The table lists mean nearest-neighbour distance, band gap and work function for 8 single layers that contain selenium. All values were calculated with PBE in the unnamed plane-wave code.

| crystal | mean nearest-neighbour distance (Å) | band gap (eV) | work function (eV) |
|---|---|---|---|
| NbFeSe4 | 2.45 | 0.00 | 4.8 |
| MoSeS | 2.49 | 0.00 | 5.4 |
| Ti2Se3S | 2.50 | 0.00 | 5.4 |
| TiSe2 | 2.56 | 0.00 | 5.4 |
| NbMoSe4 | 2.56 | 0.00 | 5.5 |
| HfSnSeS3 | 2.59 | 0.00 | 6.2 |
| HfTeSe | 2.76 | 0.00 | 4.7 |
| In2Sb2Te3SeS2 | 2.78 | 0.00 | 5.2 |

Knowing the work function of a crystal here says little about its mean nearest-neighbour distance. Of these crystals, In2Sb2Te3SeS2 has the largest mean nearest-neighbour distance, at 2.78 Å. NbFeSe4 has the smallest mean nearest-neighbour distance, at 2.45 Å.